The mean nearest-neighbour distance, band gap, density and maximum atomic spin moment in this table came from r2SCAN calculations run in the unnamed plane-wave code, one for each of the 6 crystals of space group R-3m.

\begin{tabular}{lrrrr}
\hline
crystal & mean nearest-neighbour distance (Å) & band gap (eV) & density (g/cm³) & max. spin moment of an atom (μB) \\
\hline
KGdTe2 & 3.2319 & 1.40 & 5.2 & 7.030 \\
GdSiO & 2.3223 & 0.73 & 6.3 & 6.839 \\
NdSiO & 2.3527 & 0.00 & 5.5 & 2.909 \\
AmRbO2F2 & 2.2209 & 0.32 & 6.3 & 3.530 \\
KDyTe2 & 3.2200 & 0.00 & 5.3 & 4.788 \\
CoAg & 2.6871 & 0.00 & 9.6 & 2.057 \\
\hline
\end{tabular}

Of all the crystals, KGdTe2 had the largest maximum atomic spin moment, 7.030 μB, and CoAg had the smallest maximum atomic spin moment, 2.057 μB. Crystals whose band gap was larger usually had a maximum atomic spin moment that was larger as well, with some exceptions. An exception we marked was AmRbO2F2. Its band gap of 0.32 eV was larger than the 0.00 eV of KDyTe2, but its maximum atomic spin moment of 3.530 μB came out smaller than the 4.788 μB of KDyTe2.